Calculated formation energy, density of states near the Fermi level, density and mean nearest-neighbour distance for crystals that contain thorium

I ran r2SCAN+rVV10 calculations in the unnamed plane-wave code for 14 crystals that contain thorium and collected their formation energy, density of states near the Fermi level, density and mean nearest-neighbour distance in the table below.

\begin{tabular}{lrrrrr}
\hline
crystal & structure & formation energy (eV/atom) & DOS within 0.2 eV of the Fermi level (states/eV per atom) & density (g/cm³) & mean nearest-neighbour distance (Å) \\
\hline
ThPd2H2 & P6/mmm & -0.57 & 0.395 & 11.057 & 1.983 \\
ThRu2Ge2 & I4/mmm & -0.75 & 0.439 & 10.657 & 2.604 \\
ThZn2 & P6/mmm & -0.29 & 0.982 & 9.520 & 2.790 \\
ThNi2 & cubic Laves & -0.30 & 0.982 & 12.213 & 2.708 \\
ThCoPb & P-62m & -0.25 & 0.305 & 12.750 & 2.868 \\
ThAl2 & P6/mmm & -0.49 & 0.203 & 6.801 & 2.787 \\
ThNiPb & P-62m & -0.40 & 0.615 & 12.327 & 2.838 \\
Th2Au & I4/mcm & -0.46 & 1.125 & 13.312 & 3.111 \\
ThRu2 & cubic Laves & -0.30 & 1.171 & 13.104 & 2.844 \\
ThIrPb & P-62m & -0.74 & 0.226 & 15.024 & 2.940 \\
ThNi2 & P6/mmm & -0.36 & 1.085 & 10.814 & 2.565 \\
ThV2H2 & P6/mmm & 0.03 & 0.848 & 8.863 & 2.052 \\
Th2Pd & I4/mcm & -0.52 & 0.984 & 12.054 & 3.055 \\
ThCo2H2 & P6/mmm & -0.17 & 0.669 & 10.660 & 1.934 \\
\hline
\end{tabular}

Of all entries, ThIrPb shows the highest density (15.024 g/cm³), while ThAl2 shows the lowest density (6.801 g/cm³). In general, a higher density goes with a larger mean nearest-neighbour distance in this set, with some exceptions. An example against the trend: ThPd2H2 has a higher density than ThAl2, 11.057 g/cm³ compared with 6.801 g/cm³, and still a smaller mean nearest-neighbour distance, 1.983 Å compared with 2.787 Å. ThRu2 and Th2Pd are a second exception: ThRu2 has the higher density (13.104 g/cm³ against 12.054 g/cm³), yet its mean nearest-neighbour distance of 2.844 Å is smaller than the 3.055 Å of Th2Pd. ThRu2Ge2 and ThCo2H2 have nearly the same density (10.657 g/cm³ and 10.660 g/cm³) but clearly different mean nearest-neighbour distances (2.604 Å and 1.934 Å). Averaged over the 3 crystals that contain lead, the density is 13.367 g/cm³, against 10.823 g/cm³ for the rest.